**Log entry, gold-doped crystals that contain oxygen: change in volume per atom and distance to the site's neighbours**

This table holds the change in volume per atom and distance to the site's neighbours for 6 gold-doped crystals that contain oxygen. None of it is measured: the numbers were computed with SevenNet-0+D3(BJ), using SevenNet 0.13.0.

```
crystal    crystal structure                                                             defect  change in volume (%)  mean distance to neighbours (Å)
MgZnGe2O6                 R3                                         Au-doped, cell of 40 atoms                  1.80                            2.077
MgO                rock salt                                         Au-doped, cell of 32 atoms                  3.70                            2.283
MgZn3O4                 P3m1                                         Au-doped, cell of 32 atoms                  2.07                            2.225
AgNO2                   Imm2                                         Au-doped, cell of 32 atoms                  6.26                            2.293
Mg5ZnO6                 Cmmm                                         Au-doped, cell of 48 atoms                  2.36                            2.310
MgZnO2                 P-4m2  Au-doped, +2% biaxial strain in the (001) plane, cell of 32 atoms                  1.74                            2.250
```

The largest change in volume per atom belongs to Au-doped AgNO2, with 6.26 %, and the smallest change in volume per atom to Au-doped MgZnO2, with 1.74 %. Where the change in volume per atom is larger, the distance to the site's neighbours is usually larger too. For Au-doped MgZnGe2O6 and Au-doped MgZnO2 the rule breaks down. The change in volume per atom is 1.80 % for Au-doped MgZnGe2O6 and 1.74 % for Au-doped MgZnO2, while the distance to the site's neighbours is 2.077 Å for Au-doped MgZnGe2O6 and 2.250 Å for Au-doped MgZnO2, so the distance to the site's neighbours of Au-doped MgZnGe2O6 is smaller.